Below we give the effective electron mass and minimum direct gap for 6 crystals that contain nitrogen, as calculated with WC in ABINIT 10.8.3. All calculations use structures that we first relax with PBEsol.

| crystal | electron mass (mₑ) | minimum direct gap (eV) |
|---|---|---|
| Zr2SN2 (P-3m1) | 0.424 | 1.58 |
| ScAlN2 (R-3m) | 0.357 | 2.52 |
| Y2ScInN4 (P4mm) | 0.212 | 0.35 |
| Mg3H3N (Pm-3m) | 0.452 | 3.55 |
| MgSiN2 (I-42d) | 0.419 | 3.61 |
| Y2ScGaN4 (P4mm) | 0.196 | 0.30 |

With 3.61 eV, MgSiN2 reaches the largest minimum direct gap of the set. Y2ScGaN4 marks the other end with 0.30 eV. The minimum direct gap and the effective electron mass follow a common trend: where the minimum direct gap is larger, the effective electron mass is usually larger too. ScAlN2 and Zr2SN2 illustrate a departure: the minimum direct gap is 2.52 eV for ScAlN2 and 1.58 eV for Zr2SN2, but the effective electron mass of ScAlN2 (0.357 mₑ) is smaller than that of Zr2SN2 (0.424 mₑ). For the 3 entries that contain scandium, the average minimum direct gap comes to 1.06 eV, while the remaining entries average 2.91 eV.